Below, 13 crystals of space group Pm are compared by their transverse speed of sound and minimum optical phonon frequency. Every entry is a calculated result, obtained with PET-OMAD-S in UPET.

\begin{tabular}{lrr}
\hline
crystal & transverse speed of sound (km/s) & min. optical phonon at Γ (cm⁻¹) \\
\hline
Si4GeSn2C5 & 4.55 & 81 \\
HfTi2MoSi8 & 3.85 & 119 \\
Ga7BP8 & 3.59 & 78 \\
WSiC2 & 3.20 & 61 \\
Ti2PtMoSi4 & 2.77 & 84 \\
Ga5InAs4N2 & 2.76 & 50 \\
Si5Sn3 & 2.76 & 54 \\
Al3InAs4 & 2.75 & 44 \\
PdPtSiGe & 2.30 & 59 \\
Zn5Hg3S8 & 2.06 & 20 \\
Hf2GeN4 & 1.94 & -180 \\
Zn2Pb2Te3S & 1.57 & 27 \\
Cd3Pt3Sn2 & 1.31 & 53 \\
\hline
\end{tabular}

Where the transverse speed of sound is higher, the minimum optical phonon frequency is mostly higher too. The tendency does not hold for Zn5Hg3S8 and Cd3Pt3Sn2: Zn5Hg3S8 has the higher transverse speed of sound, 2.06 km/s against 1.31 km/s, but a lower minimum optical phonon frequency, 20 cm⁻¹ against 53 cm⁻¹. The minimum optical phonon frequency ranges from -180 cm⁻¹ for Hf2GeN4 to 119 cm⁻¹ for HfTi2MoSi8. Averaged over the 3 crystals that contain germanium, the minimum optical phonon frequency is -13 cm⁻¹. The remaining crystals average 59 cm⁻¹.

Negative entries in the phonon table are to be read as imaginary frequencies. An imaginary frequency means that the structure cannot remain stable in this form. These calculations say nothing about whether every crystal listed can be made. Some of the crystals exist only on paper.